# Shear modulus, Debye temperature, elastic constant C11 and maximum zone-centre phonon frequency without LO shift of crystals that contain titanium

The table below covers 10 crystals that contain titanium. The shear modulus, Debye temperature, elastic constant C11 and maximum zone-centre phonon frequency without LO shift in it were calculated with PET-OMat-S, using UPET.

| crystal | shear modulus (GPa) | elastic Debye temperature (K) | C11 (GPa) | max. phonon at Γ, no LO shift (cm⁻¹) |
|---|---|---|---|---|
| TiFePdSi2 (I-4m2) | 57.59 | 419.9 | 204.76 | 540 |
| LaEuTi2O6 (P4/mmm) | 84.79 | 519.3 | 317.60 | 622 |
| BaTiFe2O6 (R3) | 55.90 | 469.0 | 254.54 | 657 |
| TiVMnCu (P4mm) | 45.23 | 364.9 | 259.73 | 316 |
| TiAlCu (P3m1) | 30.95 | 334.1 | 143.45 | 291 |
| TiMoCN (R3m) | 137.95 | 682.2 | 469.06 | 661 |
| TiH2 (I4/mmm) | 9.29 | 273.9 | 207.61 | 1307 |
| Ti2MnRh (P4/mmm) | 78.58 | 446.8 | 314.31 | 357 |
| HfTi3AlN3 (P-6m2) | 128.20 | 626.9 | 346.09 | 578 |
| Ti2CrPt (Heusler) | 74.61 | 378.0 | 293.27 | 268 |

There's a tendency here. Where the Debye temperature is higher, the shear modulus is usually higher as well. If you compare BaTiFe2O6 with Ti2CrPt, it goes against the trend. BaTiFe2O6 has the higher Debye temperature (469.0 K against 378.0 K), and still its shear modulus (55.90 GPa) is lower than that of Ti2CrPt (74.61 GPa). The shear modulus spans from 9.29 GPa for TiH2 up to 137.95 GPa for TiMoCN.

Calculations of this kind do not show whether all of these crystals can be made, and some of them exist only on paper.